Here are 6 point defects in crystals that contain titanium with their density of states near the Fermi level and maximum atomic spin moment. Every value was computed with PBEsol, and the runs were done in Quantum ESPRESSO.

```
crystal    crystal structure                        defect  DOS within 0.4 eV of the Fermi level (states/eV per atom)  max. spin moment of an atom (μB)
TiCo2            cubic Laves  Co vacancy, cell of 23 atoms                                                       1.41                               0.7
TiCo2Sn              Heusler                        25% Mo                                                       0.86                               1.1
TiIr3             Cu3Au type    Mn-doped, cell of 32 atoms                                                       0.73                               2.0
Ti3CrN4               P4/mmm     P-doped, cell of 32 atoms                                                       0.45                               2.0
TiVO4                P-42_1m    Nb-doped, cell of 24 atoms                                                       0.36                               1.0
Sr2TiRuO6             P4/mmm                       8.33% N                                                       0.15                               0.0
```

There is no clear link between the density of states near the Fermi level and the maximum atomic spin moment in these results.